### Calculated bulk modulus, volume per atom and Debye temperature of crystals of space group P4/mmm that contain oxygen

We report here the bulk modulus, volume per atom and Debye temperature of 11 crystals of space group P4/mmm that contain oxygen, each calculated with PBEsol in Quantum ESPRESSO.

```
crystal    bulk modulus (GPa)  volume per atom (Å³)  elastic Debye temperature (K)
SrZrAl2O6              206.36                 9.929                            780
Mg3ZnO4                164.28                 9.454                            774
LiNiO2                 191.66                 7.696                            734
SrHfAl2O6              208.20                 9.950                            691
KLaTi2O6               189.90                11.774                            658
Na2TaNbO6              201.65                12.216                            642
KLaHf2O6               182.27                13.555                            493
BaHf2PbO6              178.97                14.131                            443
Sr2SO                   63.95                22.298                            375
SrAuO2                 112.36                14.804                            318
Rb2KAuO                 19.76                31.026                            165
```

Among the crystals listed, the largest volume per atom is found for Rb2KAuO, at 31.026 Å³, while LiNiO2 has the smallest, at 7.696 Å³. There is a clear tendency for the Debye temperature to be lower in crystals whose volume per atom is larger. Exceptions do occur. SrZrAl2O6 has a larger volume per atom than LiNiO2 (9.929 Å³ against 7.696 Å³), yet its Debye temperature is higher (780 K against 734 K). For the 3 entries that contain potassium, the mean volume per atom is 18.785 Å³, against 12.560 Å³ for the others.